For 10 crystals that contain lead we calculated the elastic constant C11 and elastic constant C13 with MACE-MPA-0 in MACE, and the results are in the table below.

```
crystal     structure  C11 (GPa)  C13 (GPa)
Pb4Te2SeS      P4/mmm      67.13       15.0
InPb2N       P6_3/mmc      61.03       22.0
SiPb3             R3m      43.62       30.4
ZnPb3Te4         R-3m      35.94       32.3
Pt3SnPbTeS        R3m      45.55       48.3
NiPbBi2O6          R3     180.84       56.8
MoPb2          P6_422      92.66       69.5
NbSnPb2O6      P4/mmm     205.84       81.4
HfNbPb2O6      P4/mmm     238.24      103.9
BaRu2PbO6      P4/mmm     210.89      139.0
```

In terms of elastic constant C11, ZnPb3Te4 sits at the low end with 35.94 GPa and HfNbPb2O6 at the high end with 238.24 GPa. On the whole, the elastic constant C13 and the elastic constant C11 go up together: a higher elastic constant C13 tends to come with a higher elastic constant C11. ZnPb3Te4 and Pb4Te2SeS go the other way. Although the elastic constant C13 of ZnPb3Te4 (32.3 GPa) is higher than that of Pb4Te2SeS (15.0 GPa), the elastic constant C11 of ZnPb3Te4 (35.94 GPa) is lower than that of Pb4Te2SeS (67.13 GPa).